Crystals that contain selenium compared by minimum direct gap and effective hole mass

For 9 crystals that contain selenium, we calculated the minimum direct gap and effective hole mass with LDA in GPAW, and the results are listed in the table. Keep in mind that the structures were not relaxed with the same method: the relaxation was done with PBE+D3(BJ).

| crystal | minimum direct gap (eV) | hole mass (mₑ) |
|---|---|---|
| WMoTe2Se2 (P3m1) | 1.181 | 1.04 |
| Mo4Se3S5 (P3m1) | 0.825 | 0.96 |
| Mo2TeSeS2 (Cm) | 1.206 | 0.85 |
| W4Se7S (Pm) | 1.039 | 0.82 |
| W3MoSe4S4 (Pm) | 1.154 | 0.79 |
| W2Se3S (Pmn2_1) | 1.099 | 0.79 |
| Hf2Sn2SeS7 (P3m1) | 1.016 | 0.57 |
| Hf4SeS7 (Pm) | 0.645 | 0.30 |
| Ga3InSe3S (P3m1) | 0.480 | 0.18 |

The largest minimum direct gap in the table belongs to Mo2TeSeS2, at 1.206 eV, and the smallest to Ga3InSe3S, at 0.480 eV. You will see that minimum direct gap and effective hole mass tend to rise together: where the minimum direct gap is larger, the effective hole mass is mostly larger as well.

A counterexample is W3MoSe4S4, which has a larger minimum direct gap than Mo4Se3S5 (1.154 eV against 0.825 eV) and still an effective hole mass that is smaller (0.79 mₑ against 0.96 mₑ). The mean minimum direct gap is 1.118 eV for the 4 crystals that contain tungsten and 0.834 eV for all the others.